**Mean nearest-neighbour distance, surface energy, electron affinity and minimum direct gap of films with (11-20) faces**

The mean nearest-neighbour distance, surface energy, electron affinity and minimum direct gap of 7 films with (11-20) faces were calculated with PBEsol, using VASP 6.6.1, and are given in the table.

| crystal | crystal structure | film | mean nearest-neighbour distance (Å) | surface energy (J/m²) | electron affinity (eV) | minimum direct gap (eV) |
|---|---|---|---|---|---|---|
| SnPbTeS(11-20) | R3m | 8.6 Å | 2.748 | 0.299 | 3.724 | 0.9 |
| CdSnP2(11-20) | P3m1 | 4.2 Å | 2.440 | 0.427 | 4.041 | 1.7 |
| ZnGaPS(11-20) | R3m | 5.7 Å | 2.300 | 0.743 | 4.566 | 1.2 |
| Mg3ZnS4(11-20) | R-3m | 9.1 Å | 2.422 | 0.942 | 3.830 | 1.3 |
| AlBN2(11-20) | R3m | 8.5 Å | 1.595 | 1.352 | 2.663 | 2.6 |
| ScAlInN3(11-20) | P3m1 | 6.2 Å | 2.013 | 2.091 | 4.167 | 0.3 |
| LiAlO2(11-20) | R-3m | 7.0 Å | 1.870 | 2.247 | 2.385 | 3.3 |

A larger electron affinity generally goes with a smaller minimum direct gap here, though not in every case. One exception: the electron affinity of CdSnP2(11-20) is larger than that of SnPbTeS(11-20), 4.041 eV against 3.724 eV, yet its minimum direct gap, 1.7 eV, is larger than 0.9 eV. Minimum direct gap is largest for LiAlO2(11-20) (3.3 eV) and smallest for ScAlInN3(11-20) (0.3 eV).